### Crystals of two elements and their computed minimum direct gaps

I calculated the minimum direct gaps of 7 crystals of two elements with HSE06, using PySCF, and put the results in the table below. All geometries had been relaxed with rVV10 before I ran these calculations. The mean atomic mass column comes straight from the chemical formula, not from the calculations.

```
crystal  structure  minimum direct gap (eV)  mean atomic mass (u)
MoS2           R3m                      2.2                    53
MoSe2          R3m                      1.9                    85
WSe2      P6_3/mmc                      2.0                   114
MoTe2          R3m                      1.5                   117
PbBr2         R-3m                      3.4                   122
WTe2      P6_3/mmc                      1.3                   146
PbI2          R-3m                      2.8                   154
```

The minimum direct gap tells you little about the mean atomic mass in this table. I don't see a consistent pattern. PbBr2 has the largest minimum direct gap in the table at 3.4 eV, and WTe2 has the smallest minimum direct gap at 1.3 eV. Replacing one element by the next one down its group (MoS2 2.2 eV, MoSe2 1.9 eV, MoTe2 1.5 eV) lowers the minimum direct gap every time.